The table below lists gap between filled and empty levels, maximum shift of a host atom and outward shift of the neighbours for 15 tellurium vacancies, calculated with LDA in CP2K.

```
crystal	crystal structure	defect	gap between filled and empty levels (eV)	max. shift of a host atom (Å)	mean outward shift of neighbours (Å)
MoTe2	P6_3/mmc	Te vacancy, −2% biaxial strain in the (0001) plane, cell of 23 atoms	0.21	0.1	-0.10
Cd3Hg3Te4Se2	Cm	Te vacancy (next to 3 Cd and 1 Hg), cell of 23 atoms	0.20	1.6	-0.16
CdTe	wurtzite	Te vacancy, cell of 35 atoms	1.05	1.4	-0.44
GeBi3SbTe7	P3m1	Te vacancy (site 3 of 7), cell of 35 atoms	0.20	0.3	-0.12
GeBi2Sb2Te7	P-3m1	Te vacancy (next to 6 Bi), cell of 35 atoms	0.00	0.2	-0.15
GeTe	R3m	Te vacancy, cell of 31 atoms	0.26	0.7	-0.19
Ge4Sb2Te7	R-3m	Te vacancy (site 2 of 4), cell of 51 atoms	0.00	0.2	-0.20
Cd2TeSe	P-4m2	Te vacancy, +2% biaxial strain in the (001) plane, cell of 31 atoms	0.95	0.9	-0.18
Ge2TeS	Pm	Te vacancy, cell of 31 atoms	0.11	0.6	-0.16
GeSb4Te7	P-3m1	Te vacancy (site 2 of 4), cell of 35 atoms	0.06	0.2	-0.17
PbTe	I4/mmm	Te vacancy, +1% biaxial strain in the (001) plane, cell of 31 atoms	0.30	0.6	-0.10
Sb2Te3	R-3m	Te vacancy (6-fold site), cell of 34 atoms	0.00	0.1	-0.09
GeSb2Te4	R3m	Te vacancy (next to 3 Sb), cell of 27 atoms	0.14	0.2	-0.10
Te	P3_221	Te vacancy, cell of 26 atoms	0.00	0.2	-0.14
Zn2HgTe2Se	Cm	Te vacancy (next to 1 Hg and 3 Zn), +4.5% biaxial strain in the (10-10) plane, cell of 23 atoms	0.40	3.7	-0.61
```

Splitting the table, the 3 crystals that contain cadmium average 0.73 eV in gap between filled and empty levels, against 0.14 eV for all others. Maximum shift of a host atom tends to follow gap between filled and empty levels: the entries with a larger gap between filled and empty levels mostly show a larger maximum shift of a host atom. The tendency breaks for the Te vacancy in MoTe2 and the Te vacancy in Ge2TeS. Although the gap between filled and empty levels of the Te vacancy in MoTe2 (0.21 eV) is larger than that of the Te vacancy in Ge2TeS (0.11 eV), the maximum shift of a host atom of the Te vacancy in MoTe2 (0.1 Å) is smaller than that of the Te vacancy in Ge2TeS (0.6 Å).